# Computed maximum zone-centre phonon frequency without LO shift, Debye temperature and Fermi velocity across crystals of three elements

Listed are 8 crystals of three elements together with their maximum zone-centre phonon frequency without LO shift, Debye temperature and Fermi velocity. The numbers come from calculations with PBEsol, run in VASP.

| crystal | structure | max. phonon at Γ, no LO shift (cm⁻¹) | elastic Debye temperature (K) | mean Fermi velocity (×10⁵ m/s) |
|---|---|---|---|---|
| CrBe2Co | Heusler | 562 | 592 | 3.3 |
| TiAlRu2 | Heusler | 333 | 481 | 3.4 |
| AlCoCu | Pmmm | 429 | 463 | 4.6 |
| Ga2CoRu | P4/mmm | 242 | 449 | 3.6 |
| TiCo2Mo | Cmmm | 308 | 403 | 3.4 |
| NbAl2Ru | I-4m2 | 362 | 388 | 3.7 |
| RuWSi2 | Heusler | 322 | 364 | 4.7 |
| LiRuPb2 | Heusler | 266 | 156 | 5.1 |

Crystals with a higher Fermi velocity tend to have a lower Debye temperature, though the trend has exceptions. There are exceptions, AlCoCu among them. Its Fermi velocity (4.6 ×10⁵ m/s) is higher than that of TiCo2Mo (3.4 ×10⁵ m/s), while its Debye temperature (463 K) is higher than that of TiCo2Mo (403 K). Of all entries, CrBe2Co has the highest Debye temperature (592 K) and LiRuPb2 has the lowest Debye temperature (156 K).